## Data set on point defects in crystals that contain arsenic, with maximum shift of a host atom and outward shift of the neighbours

PBEsol calculations in VASP gave the maximum shift of a host atom and outward shift of the neighbours listed here for 13 point defects in crystals that contain arsenic.

| crystal | crystal structure | defect | max. shift of a host atom (Å) | mean outward shift of neighbours (Å) |
|---|---|---|---|---|
| In7As2P5 | C2 | In-on-P antisite (site 3 of 3), cell of 28 atoms | 0.3 | 0.169 |
| AlAs | zinc blende | Al-on-As antisite, cell of 32 atoms | 0.1 | 0.099 |
| Ga2In3AsP4 | R3m | As-on-P antisite (site 3 of 4), cell of 30 atoms | 0.1 | 0.064 |
| Ga2InAs3 | Pm | Ga-on-As antisite (site 3 of 6), cell of 24 atoms | 0.1 | -0.007 |
| AlGa2As3 | P-4m2 | As vacancy (site 3 of 3), cell of 23 atoms | 1.0 | -0.169 |
| Ga3AsP2 | P3m1 | Ga vacancy (next to 1 As and 3 P), cell of 23 atoms | 0.4 | -0.225 |
| In4AsP3 | I-42m | P vacancy (site 2 of 2), cell of 31 atoms | 0.2 | -0.226 |
| Ga6AsP5 | P3m1 | P vacancy (site 3 of 5), cell of 35 atoms | 0.3 | -0.236 |
| Ga5As3P2 | Imm2 | As vacancy (site 1 of 2), cell of 29 atoms | 0.5 | -0.238 |
| Ga5Sb2As3 | R3m | As vacancy (site 2 of 3), cell of 29 atoms | 0.5 | -0.322 |
| Ga4Sb3As | R3m | As vacancy, cell of 31 atoms | 1.2 | -0.325 |
| Al3Ga2Sb4As | R3m | Ga vacancy (next to 4 Sb), cell of 29 atoms | 0.5 | -0.390 |
| In2BSbAs2 | Imm2 | B-on-Sb antisite, cell of 30 atoms | 0.8 | -0.523 |

On the whole, a larger outward shift of the neighbours went with a smaller maximum shift of a host atom in this table. Against this tendency, the In-on-P antisite in In7As2P5 had a larger outward shift of the neighbours than the Ga-on-As antisite in Ga2InAs3 (0.169 Å and -0.007 Å) but a larger maximum shift of a host atom (0.3 Å and 0.1 Å).

Likewise, the As vacancy in AlGa2As3 had a larger outward shift of the neighbours than the P vacancy in Ga6AsP5 (-0.169 Å against -0.236 Å), while the maximum shift of a host atom of the As vacancy in AlGa2As3 (1.0 Å) was larger than that of the P vacancy in Ga6AsP5 (0.3 Å). Averaged over the 4 crystals that contain antimony, the maximum shift of a host atom was 0.8 Å. For the rest it was 0.3 Å.